For 9 crystals that contain lead, we calculated the mean nearest-neighbour distance and density with SCAN, using VASP. The results are collected in the table.

```
crystal    structure  mean nearest-neighbour distance (Å)  density (g/cm³)
WMoPb2O8         I-4                                1.917            7.766
CaHfPb2O6       P4mm                                2.140            8.302
HfNbPb2O6      Fm-3m                                2.204            9.503
Si2Pb           P3m1                                2.460            5.664
Ge2Pb5C3        P3m1                                2.462            8.486
Ag2PbPBr        Cmmm                                2.569            7.109
Ge5SnPb4       I-4m2                                2.720            6.978
PbS         P6_3/mmc                                2.873            6.191
GaPb            R-3m                                3.194            8.954
```

No clear connection between the density and the mean nearest-neighbour distance can be seen in this table. Of all crystals in the table, GaPb has the largest mean nearest-neighbour distance (3.194 Å), and WMoPb2O8 has the smallest mean nearest-neighbour distance (1.917 Å).